For 8 crystals of three elements, the following table gives the Poisson's ratio and transverse speed of sound. These values come from calculations with PET-OMAD-S, carried out in UPET.

<table>
<tr><th>crystal</th><th>Poisson's ratio</th><th>transverse speed of sound (km/s)</th></tr>
<tr><td>Mg3Sb2P4 (P-43m)</td><td>0.43</td><td>1.5</td></tr>
<tr><td>LiCdSn (P6_3/mmc)</td><td>0.37</td><td>1.5</td></tr>
<tr><td>SiSnC2 (R3m)</td><td>0.21</td><td>4.5</td></tr>
<tr><td>WMo2N3 (Cmc2_1)</td><td>0.26</td><td>4.2</td></tr>
<tr><td>Ta4As3P (C2)</td><td>0.28</td><td>2.8</td></tr>
<tr><td>Nb8CN5 (C222)</td><td>0.28</td><td>4.1</td></tr>
<tr><td>ZnWS4 (P2/c)</td><td>0.28</td><td>1.6</td></tr>
<tr><td>Pd4SeS7 (R3)</td><td>0.42</td><td>1.7</td></tr>
</table>

The two ends of the table in Poisson's ratio are Mg3Sb2P4, with 0.43, and SiSnC2, with 0.21, the former having the highest Poisson's ratio and the latter the lowest Poisson's ratio. The table suggests that the transverse speed of sound runs against the Poisson's ratio, so that a higher Poisson's ratio generally goes along with a lower transverse speed of sound. Pd4SeS7 and LiCdSn run against this tendency. Pd4SeS7 has the higher Poisson's ratio (0.42 against 0.37), while its transverse speed of sound of 1.7 km/s is higher than the 1.5 km/s of LiCdSn.